For 10 crystals with the chalcopyrite structure, lattice parameter a and band gap were calculated with the unnamed code at the PBEsol level, and the results are collected below. The column of mean atomic masses follows from each formula and needs no calculation.

```
crystal  a (Å)  mean atomic mass (u)  band gap (eV)
CdSiP2    5.64                    51            1.2
GaCuSe2   5.57                    73            0.1
LiInTe2   6.42                    94            1.5
ZnGeP2    5.42                    50            1.1
CdGeAs2   5.94                    84            0.1
AgGaS2    5.65                    60            0.9
GaAgSe2   5.92                    84            0.2
AgInTe2   6.43                   119            0.1
ZnSnAs2   5.84                    83            0.0
ZnSiP2    5.35                    39            1.2
```

- The largest lattice parameter a in the table belongs to AgInTe2, at 6.43 Å, and the smallest to ZnSiP2, at 5.35 Å.
- In general, the mean atomic mass is higher where the lattice parameter a is larger, with some exceptions.
- Against this trend, CdSiP2 has a larger lattice parameter a than GaCuSe2 (5.64 Å and 5.57 Å), but its mean atomic mass of 51 u is lower than the 73 u of GaCuSe2.
- The 3 crystals that contain phosphorus have a mean lattice parameter a of 5.47 Å, and the others one of 5.97 Å.